Here we have 9 crystals that contain iron. For each one the table gives the density, minimum optical phonon frequency and Young's modulus. These are calculated values, from EAM runs in LAMMPS 22 Jul 2025.

```
crystal            density (g/cm³)  min. optical phonon at Γ (cm⁻¹)  Young's modulus (GPa)
Fe4Co3Ni (P4/mmm)             8.35                               78                 164.39
Fe3Co7 (Amm2)                 8.60                               60                 138.77
Fe2Co5Cu3 (P3m1)              8.68                               36                 141.44
Fe4CoNi2Pd (Amm2)             8.79                               86                 112.40
Fe3Co3Ni4Pd2 (Cm)             9.22                               74                 138.30
Fe4CoNiPd2 (R3m)              9.34                              110                 141.42
FeNi2Au (Pmma)               12.16                               72                  99.32
Fe2NiPt (Cmmm)               12.85                               90                 135.10
Fe3Pt5 (Pm)                  17.67                               57                 170.65
```

- Start with the extremes. Fe3Pt5 has the highest density in the table, at 17.67 g/cm³. Fe4Co3Ni has the lowest, at 8.35 g/cm³.
- In this table, knowing the Young's modulus of a crystal tells you little about its density. The two are not clearly linked.
- Compare two groups. Group one: the 6 crystals that contain cobalt, with a mean density of 8.83 g/cm³. Group two: the rest, with 14.23 g/cm³.